### Longitudinal speed of sound and mean nearest-neighbour distance of crystals that contain hafnium

Each row is one of 10 crystals that contain hafnium. The columns give longitudinal speed of sound and mean nearest-neighbour distance. Every value was calculated with PET-OMat-S, using UPET. These are calculated crystals. Some have not been made and exist only on paper. The calculations do not show which can be.

| crystal | structure | longitudinal speed of sound (km/s) | mean nearest-neighbour distance (Å) |
|---|---|---|---|
| HfSi5N8 | R-3m | 9.614 | 1.85 |
| Hf2NbVN4 | Cm | 6.213 | 2.14 |
| HfCrWN3 | P3m1 | 5.521 | 2.14 |
| HfTi2W3N6 | P3m1 | 6.762 | 2.18 |
| HfW2MoN4 | Pm | 6.476 | 2.20 |
| ZrHfTaN3 | P3m1 | 5.979 | 2.24 |
| HfTi2V2Si3 | Pmmm | 5.840 | 2.59 |
| ZrHf3Si3Ge | Pm | 5.216 | 2.60 |
| HfAlPd | half-Heusler | 3.728 | 2.68 |
| ScHfCo2 | P4/mmm | 4.774 | 2.71 |

The mean nearest-neighbour distance spans from 1.85 Å for HfSi5N8 to 2.71 Å for ScHfCo2. Sorting by mean nearest-neighbour distance roughly reverses the order by longitudinal speed of sound. The crystals with a larger mean nearest-neighbour distance mostly show a lower longitudinal speed of sound. The trend fails for HfW2MoN4 and HfCrWN3. By mean nearest-neighbour distance, HfW2MoN4 is ahead: 2.20 Å against 2.14 Å. By longitudinal speed of sound, the result is higher for HfW2MoN4: 6.476 km/s against 5.521 km/s.